The table below lists Debye temperature and net spin moment per atom for 9 crystals that contain cobalt. All values are calculated, using r2SCAN in GPAW 26.7.0.

\begin{tabular}{lrrr}
\hline
crystal & structure & elastic Debye temperature (K) & net moment per atom (μB) \\
\hline
FeCo & CsCl type & 552 & 2.42 \\
MnCo2Ge & Heusler & 514 & 1.26 \\
MnCo2Si & Heusler & 612 & 1.25 \\
MnGaCo2 & Heusler & 501 & 1.09 \\
CoH & rock salt & 705 & 0.72 \\
CoGe & CsCl type & 315 & 0.46 \\
GaCo & CsCl type & 458 & 0.19 \\
Ga2CoIr & P4/mmm & 323 & 0.17 \\
Hf2CoPd & Heusler & 259 & 0.15 \\
\hline
\end{tabular}

- Hf2CoPd has the lowest Debye temperature here, 259 K. At the other end is CoH, with 705 K.
- If you sort by net spin moment per atom, the Debye temperature mostly rises along with it. A larger net spin moment per atom tends to mean a higher Debye temperature.
- It doesn't hold for every pair. MnCo2Ge has a net spin moment per atom of 1.26 μB and CoH one of 0.72 μB. Still, the Debye temperature of MnCo2Ge (514 K) is lower than that of CoH (705 K).